Table 1 lists the work function and density of states near the Fermi level of 9 films that contain aluminium. I calculated all values with PBE in SIESTA 5.4.2. The crystal structures were relaxed beforehand with PBEsol.

```
crystal            crystal structure                     film  work function (eV)  DOS within 0.2 eV of the Fermi level (states/eV per atom)
Li5Al4(10-10)                  P-3m1                   11.5 Å               3.093                                                      0.287
AlCu(100)                          –   9 Å, Al at the surface               3.828                                                      0.348
Al2Ga2PdGe(11-20)                R3m                    4.3 Å               4.364                                                      0.371
MnAl2ReSn2(001)                P-4m2                   18.3 Å               4.330                                                      0.372
AlIr(110)                  CsCl type                    6.3 Å               4.888                                                      0.518
Ti5Al2Sb8(101)                     –  11 Å, Al at the surface               3.819                                                      0.560
TiTaAl6(010)                    C2/m                    7.6 Å               4.075                                                      0.624
Ba3Al2Si2(010)                  Immm                    7.5 Å               1.916                                                      0.626
TiAl3NiPt(010)                  Amm2                    3.9 Å               3.961                                                      0.750
```

Knowing the work function of a crystal here gives no clear indication of its density of states near the Fermi level. The mean density of states near the Fermi level is 0.645 states/eV per atom among the 3 crystals that contain titanium and 0.420 states/eV per atom among those that do not.